**Crystals of four elements, calculated maximum zone-centre phonon frequency without LO shift, formation energy and longitudinal speed of sound**

This section collects maximum zone-centre phonon frequency without LO shift, formation energy and longitudinal speed of sound for 18 crystals of four elements. All values are my own PET-OMAD-S results from UPET. The calculations do not establish that each of these crystals can be made, and some of them are purely hypothetical.

```
crystal             max. phonon at Γ, no LO shift (cm⁻¹)  formation energy (eV/atom)  longitudinal speed of sound (km/s)
In3BiTe4Se2 (Imm2)                                136.21                       -0.19                                3.01
CsGeI2Cl (Pmmm)                                   143.67                       -1.07                                2.76
MgCdAsCl (P-6m2)                                  215.69                       -0.66                                4.14
Zn3Cd3HgSe7 (R3m)                                 227.70                       -0.53                                3.68
Ca2CdSnS4 (P4/mmm)                                256.57                       -1.35                                5.06
ScNbVMo (Pm)                                      266.54                        0.13                                5.07
TaReMoP3 (P-6)                                    414.42                       -0.69                                5.84
YScIn2N4 (C2/m)                                   574.71                       -0.90                                6.52
YSc3In3N7 (R3m)                                   612.59                       -1.07                                7.05
Ta2Nb2VN5 (C2/m)                                  652.01                       -1.15                                6.46
ZrHfTi2N4 (Cmmm)                                  657.29                       -1.91                                7.50
YScAlN3 (Cm)                                      670.89                       -1.62                                8.34
Zr3Ti3C2N4 (Pmm2)                                 672.12                       -1.61                                8.41
CuRh2N2Cl2 (R3m)                                  688.08                        0.10                                5.12
Sc2Al3In3N8 (Cmm2)                                692.45                       -0.93                                6.88
YSc2AlN4 (P2/m)                                   693.65                       -1.69                                8.70
Zr2SiGe3N8 (Cm)                                   881.73                       -0.63                                7.36
SrScB4C4 (P4/m)                                  1334.77                       -0.31                                8.95
```

On the whole, the longitudinal speed of sound rises with the maximum zone-centre phonon frequency without LO shift, though not for every pair. CuRh2N2Cl2 and YSc3In3N7 go against this: CuRh2N2Cl2 has the higher maximum zone-centre phonon frequency without LO shift of the two (688.08 cm⁻¹ against 612.59 cm⁻¹), yet its longitudinal speed of sound is lower (5.12 km/s against 7.05 km/s). Sc2Al3In3N8 and ZrHfTi2N4 likewise go against the tendency. Although Sc2Al3In3N8 has the higher maximum zone-centre phonon frequency without LO shift of the two, at 692.45 cm⁻¹ versus 657.29 cm⁻¹ for ZrHfTi2N4, its longitudinal speed of sound of 6.88 km/s is lower than that of ZrHfTi2N4, which is 7.50 km/s. Taking only the 3 crystals that contain chlorine, the mean longitudinal speed of sound is 4.01 km/s, compared with 6.59 km/s for all other entries.